The table lists the basal-plane Drude plasma energy and product of resistivity and mean free path of 16 crystals of space group I4/mmm, calculated with r2SCAN in the unnamed plane-wave code. No calculation is required for the mean atomic mass, which is fixed by the formula.

| crystal | mean atomic mass (u) | basal-plane Drude plasma energy (eV) | resistivity × mean free path (×10⁻¹⁶ Ω m²) |
|---|---|---|---|
| WGe2 | 109.70 | 2.6 | 38.5 |
| CaCo2Ge2 | 60.64 | 3.4 | 18.2 |
| Sc2GaC2 | 36.73 | 4.2 | 14.9 |
| Ti2Ag | 67.87 | 3.7 | 14.8 |
| CsO2 | 54.97 | 1.3 | 14.6 |
| TaNi3 | 89.26 | 4.5 | 13.4 |
| NbNi3 | 67.25 | 4.6 | 13.3 |
| CaNi2P2 | 43.88 | 4.4 | 12.4 |
| VNi3 | 56.76 | 3.9 | 12.1 |
| TiAl2Mo | 49.45 | 4.4 | 10.9 |
| TiGa2 | 62.44 | 6.0 | 9.9 |
| InAu3 | 176.43 | 8.5 | 9.6 |
| Au | 196.97 | 9.2 | 8.6 |
| AgPd3 | 106.78 | 5.3 | 8.5 |
| AuPt3 | 195.55 | 6.1 | 6.8 |
| Ru2W | 128.66 | 7.9 | 5.0 |

Among the listed crystals, the product of resistivity and mean free path of WGe2 is largest and that of Ru2W is smallest, with 38.5 ×10⁻¹⁶ Ω m² and 5.0 ×10⁻¹⁶ Ω m² respectively. The basal-plane Drude plasma energy and the product of resistivity and mean free path largely run in opposite directions: the larger the product of resistivity and mean free path, the lower the basal-plane Drude plasma energy in most cases. One deviation is found for TaNi3 and VNi3. The product of resistivity and mean free path is 13.4 ×10⁻¹⁶ Ω m² for TaNi3 and 12.1 ×10⁻¹⁶ Ω m² for VNi3, while the basal-plane Drude plasma energy is 4.5 eV and 3.9 eV, so the basal-plane Drude plasma energy of TaNi3 is higher despite its larger product of resistivity and mean free path. The product of resistivity and mean free path of Au is 8.6 ×10⁻¹⁶ Ω m² and that of AgPd3 is 8.5 ×10⁻¹⁶ Ω m², so the two are close in this respect. Their basal-plane Drude plasma energy, however, is 9.2 eV and 5.3 eV respectively.